I computed band gaps for 15 crystals of two elements with HSE06, using VASP 6.6.1. The results are in the table. Before computing the values, I relaxed the structures with r2SCAN. The mean atomic mass is not computed. I derived it from the formula.

```
crystal,structure,mean atomic mass (u),band gap (eV)
TiO2,C2/m,26.6,4.3
SiGe3,R3m,61.5,1.0
Bi2O3,P-3m1,93.2,2.0
ZrO2,fluorite,41.1,5.0
GaRh,CsCl type,86.3,0.0
GeO2,P6_222,34.9,5.2
NbSe,NiAs type,85.9,0.0
InS,Pnnm,73.4,2.2
Se2C,C222_1,56.7,1.6
Si3Sn,Pmn2_1,50.7,0.8
AlNi,R-3m,42.8,0.0
NbCo2,cubic Laves,70.3,0.0
HgS,rock salt,116.3,0.0
AlN,NiAs type,20.5,6.3
TaPd,P4/mmm,143.7,0.0
```

Averaged over the 4 crystals that contain oxygen, the band gap is 4.1 eV. For the others it is 1.1 eV. The mean atomic mass and the band gap tend to move in opposite directions here. Bi2O3 and AlNi go against this. Bi2O3 has the higher mean atomic mass (93.2 u against 42.8 u), yet its band gap is larger: 2.0 eV against 0.0 eV.